### Crystals of space group Fm-3m that contain oxygen: lattice parameter a and band gap

The lattice parameter a and band gap listed here for 9 crystals of space group Fm-3m that contain oxygen are calculated values (LDA, VASP).

| crystal | a (Å) | band gap (eV) |
|---|---|---|
| HfTiSn2O6 | 7.93 | 1.72 |
| La2TiBiO6 | 8.26 | 0.00 |
| BaLaZr2O6 | 8.26 | 0.00 |
| Sr2ZnMoO6 | 7.83 | 1.93 |
| Sr2TiSnO6 | 7.89 | 3.22 |
| RbKW2O6 | 7.84 | 0.00 |
| FeCoPb2O6 | 7.51 | 0.00 |
| MgWPb2O6 | 7.88 | 2.29 |
| Sr2ZrPdO6 | 7.94 | 1.48 |

Sr2ZnMoO6 and RbKW2O6 have nearly the same lattice parameter a (7.83 Å and 7.84 Å) but clearly different band gaps (1.93 eV and 0.00 eV). No consistent trend links lattice parameter a and band gap in these data. Crystals that contain strontium (3 in the table) average 2.21 eV in band gap, while the others average 0.67 eV.